Density, formation energy and electronic permittivity for crystals that contain copper

For each of 14 crystals that contain copper, the density, formation energy and electronic permittivity were calculated using PBE as implemented in the unnamed plane-wave code, and the results are collected in the following table.

```
crystal            density (g/cm³)  formation energy (eV/atom)  electronic relative permittivity
Na2CuAgI4 (P-42m)              3.9                       −0.80                             3.816
AlCuSiSe4 (I-4)                4.4                       −0.54                             7.962
Na3CuI4 (P-43m)                3.3                       −1.03                             3.172
TaCu3S4 (P-43m)                4.8                       −0.63                             6.035
Na3CuBr4 (P-43m)               2.9                       −1.25                             2.812
Na3CuCl4 (P-43m)               2.1                       −1.43                             2.525
NbCu3SeS3 (R3m)                4.4                       −0.60                             6.619
NaCuAg2I4 (P-42m)              4.7                       −0.56                             4.603
NbCu3Se3S (R3m)                5.0                       −0.55                             7.105
NbCu3Se2S2 (Cmm2)              4.7                       −0.58                             6.867
NbCu3S4 (P-43m)                4.0                       −0.62                             6.354
VCu3S4 (P-43m)                 3.8                       −0.62                             7.143
GaCuO2 (P6_3/mmc)              6.0                       −1.30                             5.900
NbCu3Se4 (P-43m)               5.3                       −0.53                             7.320
```

As a rule, though not in every case, the formation energy is higher for crystals whose electronic permittivity is higher. VCu3S4 and NaCuAg2I4 depart from this trend: VCu3S4 has the higher electronic permittivity (7.143 against 4.603), yet its formation energy is lower (−0.62 eV/atom against −0.56 eV/atom). A mean electronic permittivity of 3.386 is found for the 5 crystals that contain sodium, and a mean of 6.812 for all others.